Calculated volume per atom and Young's modulus of crystals that contain cobalt

Here we look at 14 crystals that contain cobalt. Their volume per atom and Young's modulus, given in the table, come from calculations with EAM carried out in LAMMPS 22 Jul 2025.

<table>
<tr><th>crystal</th><th>volume per atom (Å³)</th><th>Young's modulus (GPa)</th></tr>
<tr><td>FeCo3Ni3Pd5 (P31m)</td><td>12.926</td><td>130.78</td></tr>
<tr><td>FeCo3Pt3Mo (Pmm2)</td><td>13.027</td><td>144.86</td></tr>
<tr><td>CoCu4 (I4/m)</td><td>11.688</td><td>142.21</td></tr>
<tr><td>Co2NiCu3 (P4/mmm)</td><td>11.397</td><td>172.41</td></tr>
<tr><td>Fe2Co3Ni3Pd (P31m)</td><td>11.650</td><td>148.17</td></tr>
<tr><td>AlFe3Co4 (Im-3m)</td><td>11.694</td><td>178.11</td></tr>
<tr><td>CoCu3 (C2/m)</td><td>11.652</td><td>144.94</td></tr>
<tr><td>Co2Au3 (R-3m)</td><td>14.736</td><td>121.71</td></tr>
<tr><td>FeCoNi2PdPt3 (Pmm2)</td><td>12.790</td><td>161.88</td></tr>
<tr><td>Fe2Co5NiPt8 (I-42m)</td><td>12.832</td><td>172.58</td></tr>
<tr><td>Ti4CoNiCu2 (P4mm)</td><td>14.530</td><td>97.20</td></tr>
<tr><td>Ta8Co3Ni (P422)</td><td>15.657</td><td>134.74</td></tr>
<tr><td>CoNi5Pt2 (Immm)</td><td>11.541</td><td>182.22</td></tr>
<tr><td>Co3Pt2 (P-3m1)</td><td>12.903</td><td>171.33</td></tr>
</table>

Of all the crystals in the table, CoNi5Pt2 has the highest Young's modulus, 182.22 GPa, and Ti4CoNiCu2 the lowest, 97.20 GPa. If we order the crystals by Young's modulus, the volume per atom mostly decreases along the list, so a higher Young's modulus tends to come with a smaller volume per atom. A case that runs against it is Fe2Co5NiPt8, whose Young's modulus of 172.58 GPa exceeds the 148.17 GPa of Fe2Co3Ni3Pd, while its volume per atom of 12.832 Å³ is larger than the value for Fe2Co3Ni3Pd, 11.650 Å³. Likewise, Co3Pt2 has a higher Young's modulus than CoCu4 (171.33 GPa versus 142.21 GPa), but its volume per atom is larger, with 12.903 Å³ for Co3Pt2 compared with 11.688 Å³ for CoCu4. Among the crystals, 5 contain platinum. Their mean Young's modulus is 166.57 GPa, against 141.14 GPa for the others.